Results on density and mean nearest-neighbour distance for crystals of space group P6_3/mmc

Calculations with PBEsol in GPAW have now been completed for 10 crystals of space group P6_3/mmc, and the table presents the resulting density and mean nearest-neighbour distance.

| crystal | density (g/cm³) | mean nearest-neighbour distance (Å) |
|---|---|---|
| Au2Bi | 15.657 | 2.879 |
| ScOs2 | 14.519 | 2.678 |
| Zr3Pt | 9.941 | 2.905 |
| Nb3Sn | 9.001 | 2.840 |
| VMo2N3 | 8.438 | 2.106 |
| TiZn2 | 6.881 | 2.586 |
| RbO | 4.107 | 2.197 |
| KLaO2 | 4.009 | 2.442 |
| KBa3 | 3.035 | 4.352 |
| K3As | 2.209 | 3.329 |

- Of the crystals in the table, Au2Bi has the highest density, at 15.657 g/cm³, and K3As the lowest, at 2.209 g/cm³.
- For these crystals, density and mean nearest-neighbour distance appear to vary independently of each other.
- A distinction can be drawn between the 3 crystals that contain potassium, with a mean density of 3.084 g/cm³, and the rest, with 9.792 g/cm³.